We report calculated surface energy and mean nearest-neighbour distance for 12 films with (110) faces. Calculations used MACE-MPA-0 in MACE 0.3.16.

\begin{tabular}{lrrrr}
\hline
crystal & crystal structure & film & surface energy (J/m²) & mean nearest-neighbour distance (Å) \\
\hline
In2Ge2O7(110) & C2/m & 5.3 Å & 0.8 & 1.8472 \\
NbN(110) & zinc blende & 6.7 Å & 1.0 & 1.9931 \\
NbO(110) & Pm-3m & 6.9 Å & 2.1 & 2.0116 \\
ZrO2(110) & P2\_1/c & 7.3 Å & 1.0 & 2.0536 \\
MgZnO2(110) & P4/mmm & 4.3 Å & 0.7 & 2.1316 \\
ZnCdO2(110) & P4/mmm & 9.1 Å & 0.4 & 2.2032 \\
NiGe(110) & Pnma & 5.8 Å & 1.4 & 2.3159 \\
ZnSnP2(110) & I-42d & 7.9 Å & 0.7 & 2.4190 \\
FeNi(110) & P4/mmm & 10.7 Å & 2.6 & 2.4823 \\
FeCoPd2(110) & Pmmm & 8.8 Å & 1.6 & 2.5492 \\
Hf2Pd(110) & I4/mmm & 4.6 Å & 1.7 & 2.6915 \\
Sn(110) & I4\_1/amd & 6.2 Å & 0.5 & 3.0388 \\
\hline
\end{tabular}

The largest mean nearest-neighbour distance is found for Sn(110), the smallest mean nearest-neighbour distance for In2Ge2O7(110). No clear relation between surface energy and mean nearest-neighbour distance is apparent in this set.